Below are density, band gap, formation energy and mean nearest-neighbour distance of 10 crystals of space group P-43m. All values were calculated in VASP with PBEsol.

```
crystal      density (g/cm³)  band gap (eV)  formation energy (eV/atom)  mean nearest-neighbour distance (Å)
Be4S3O                   2.5          2.324                     −1.3605                                 1.87
TiSi3C4                  3.4          1.818                     −0.1181                                 1.91
AlP3N4                   3.3          0.000                      0.4674                                 1.92
Ag4BrN                   6.3          0.372                      0.5416                                 2.08
GaSb3N4                  6.2          0.000                      0.5965                                 2.10
SrLiAl3P4                2.5          1.394                     −0.5328                                 2.41
Hf4Ni4SiPb3             12.2          0.347                     −0.4635                                 2.57
Li2Zn3Te4                5.1          1.375                     −0.5779                                 2.66
Mg7CdSi4                 2.6          0.000                     −0.1208                                 2.73
Na7LiS4                  1.9          2.537                     −1.0809                                 2.75
```

No clear link between formation energy and mean nearest-neighbour distance appears in these data. The largest mean nearest-neighbour distance belongs to Na7LiS4, at 2.75 Å. The smallest mean nearest-neighbour distance belongs to Be4S3O, at 1.87 Å.